Formation energy and maximum atomic spin moment of crystals of three elements, calculated values

For 13 crystals of three elements, the formation energy and maximum atomic spin moment were computed with PBEsol in VASP. The table shows them. Unlike the other columns, the mean atomic mass follows directly from the formula.

```
crystal	formation energy (eV/atom)	max. spin moment of an atom (μB)	mean atomic mass (u)
HfFePb (P-62m)	0.1370	1.6	147.18
Fe7CoPt8 (Cmmm)	-0.1888	2.9	125.66
MnOsSn (P6_3/mmc)	0.3785	3.2	121.29
Co3Au3Ru2 (P4mm)	0.3257	1.7	121.23
LaMn4In8 (I4/mmm)	-0.0204	2.8	98.25
Co6NiRh (Pmm2)	0.0247	1.7	64.40
MnCoAs (P4/nmm)	-0.2701	3.0	62.93
FeNi6Cu (Cmmm)	-0.0318	2.7	58.94
MnFe3Co4 (Cm)	0.0562	2.6	57.28
Al2Co2Cu (I4/mmm)	-0.2698	1.2	47.08
NbVO4 (Pmn2_1)	-2.5999	1.6	34.64
MnCoB2 (I-4m2)	-0.4930	1.5	33.87
MnSeO4 (Cmcm)	-0.9685	4.4	32.98
```

The formation energy ranges from -2.5999 eV/atom for NbVO4 to 0.3785 eV/atom for MnOsSn. There is a tendency for the formation energy to be higher in crystals whose mean atomic mass is higher. Compare Fe7CoPt8 with MnFe3Co4: mean atomic mass 125.66 u against 57.28 u, formation energy -0.1888 eV/atom against 0.0562 eV/atom. The mean atomic mass of Fe7CoPt8 is higher, and still its formation energy is lower.